## Maximum atomic spin moment, density and Fermi velocity for crystals of two elements

We calculated the maximum atomic spin moment, density and Fermi velocity of 8 crystals of two elements. The method was rev-vdW-DF2, and the program was VASP 6.6.1. The results are in the table. Unlike the other columns, the mean atomic mass was not computed. It was derived from the formula.

\begin{tabular}{lrrrr}
\hline
crystal & max. spin moment of an atom (μB) & density (g/cm³) & mean atomic mass (u) & mean Fermi velocity (×10⁵ m/s) \\
\hline
NiCl2 (fluorite) & 1.367 & 3.9 & 43 & 1.673 \\
CuF (I4/mmm) & 0.057 & 5.7 & 41 & 1.838 \\
CoO2 (Fmmm) & 1.874 & 4.0 & 30 & 2.200 \\
CuO2 (Fmmm) & 0.303 & 4.2 & 32 & 2.332 \\
FeTe2 (P-3m1) & 1.082 & 7.5 & 104 & 2.498 \\
FeTe (NiAs type) & 1.682 & 8.4 & 92 & 3.046 \\
MnTe2 (CdI2 type) & 2.990 & 6.8 & 103 & 3.826 \\
MnPt3 (Cu3Au type) & 3.684 & 17.9 & 160 & 3.925 \\
\hline
\end{tabular}

The maximum atomic spin moment ranged from 0.057 μB for CuF to 3.684 μB for MnPt3. A larger maximum atomic spin moment generally went with a higher Fermi velocity. This was a tendency, not a strict rule. The tendency failed for NiCl2 and CuO2. NiCl2 had a larger maximum atomic spin moment (1.367 μB against 0.303 μB). But its Fermi velocity of 1.673 ×10⁵ m/s was lower than the 2.332 ×10⁵ m/s of CuO2.